Calculated mean nearest-neighbour distance and surface energy of films that contain mercury

We start with 11 films that contain mercury. Their mean nearest-neighbour distance and surface energy were calculated with SevenNet-0 in SevenNet, and the table shows the results.

| crystal | crystal structure | film | mean nearest-neighbour distance (Å) | surface energy (J/m²) |
|---|---|---|---|---|
| Mg4HgTe5(100) | I-4 | 20.4 Å | 2.79 | 0.420 |
| MgHgTeSe(11-20) | R3m | 11.1 Å | 2.69 | 0.213 |
| Zn4HgS5(11-20) | R3m | 5.8 Å | 2.32 | 0.373 |
| HgSnCO(11-20) | R3m | 14.5 Å | 2.10 | 0.613 |
| ZnHgS2(11-20) | P3m1 | 7.9 Å | 2.37 | 0.179 |
| Cu2HgI4(101) | I-42m | 11.1 Å | 2.60 | 0.073 |
| Zn5HgTe6(010) | Cm | 6.5 Å | 2.64 | 0.224 |
| ZnCd2HgO4(11-20) | P3m1 | 8.7 Å | 2.08 | 0.430 |
| Cd4HgO5(001) | I4/m | 4.7 Å | 2.37 | 0.491 |
| ScGaHgO4(11-20) | R3m | 8.3 Å | 1.98 | 0.554 |
| LiHg3(0001) | P6_3/mmc | 4.8 Å | 2.99 | 0.163 |

If you sort the table by surface energy, you will find that a higher surface energy generally means a smaller mean nearest-neighbour distance. Not every pair follows this pattern. Compare Mg4HgTe5(100) and ZnHgS2(11-20): Mg4HgTe5(100) has the higher surface energy, 0.420 J/m² to 0.179 J/m², and still its mean nearest-neighbour distance, 2.79 Å, is larger than the 2.37 Å of ZnHgS2(11-20).

Comparing MgHgTeSe(11-20) with Cu2HgI4(101) gives another counterexample. The surface energy of MgHgTeSe(11-20), at 0.213 J/m², is higher than the 0.073 J/m² of Cu2HgI4(101), whereas its mean nearest-neighbour distance, at 2.69 Å, is larger than the 2.60 Å found for Cu2HgI4(101). Taking the mean surface energy of the 4 crystals that contain oxygen gives 0.522 J/m², and the same mean for all the others gives 0.235 J/m². The surface energy is highest for HgSnCO(11-20) (0.613 J/m²) and lowest for Cu2HgI4(101) (0.073 J/m²).